# Mean nearest-neighbour distance, surface energy and maximum atomic spin moment for a set of films with (311) faces

Values of mean nearest-neighbour distance, surface energy and maximum atomic spin moment were computed with r2SCAN in the unnamed plane-wave code for 6 films with (311) faces. They are listed below.

| crystal | crystal structure | film | mean nearest-neighbour distance (Å) | surface energy (J/m²) | max. spin moment of an atom (μB) |
|---|---|---|---|---|---|
| MnNi3(311) | Cu3Au type | 6.3 Å | 2.417 | 2.54 | 4.082 |
| FeNi3(311) | Cu3Au type | 4.2 Å | 2.341 | 2.63 | 3.304 |
| Fe3Pt(311) | Cu3Au type | 4.4 Å | 2.490 | 2.22 | 3.287 |
| GaFe3(311) | Cu3Au type | 4.3 Å | 2.433 | 2.09 | 3.003 |
| Co3Rh(311) | Cu3Au type | 5.4 Å | 2.431 | 2.49 | 2.184 |
| MoO2(311) | fluorite | 8.9 Å | 1.997 | 2.11 | 1.428 |

The largest maximum atomic spin moment in the table is that of MnNi3(311), 4.082 μB, and the smallest is that of MoO2(311), 1.428 μB. Crystals with a larger maximum atomic spin moment mostly also have a higher surface energy. One exception is MnNi3(311). Its maximum atomic spin moment is larger than that of FeNi3(311) (4.082 μB against 3.304 μB), but its surface energy, 2.54 J/m², is lower than that of FeNi3(311), 2.63 J/m².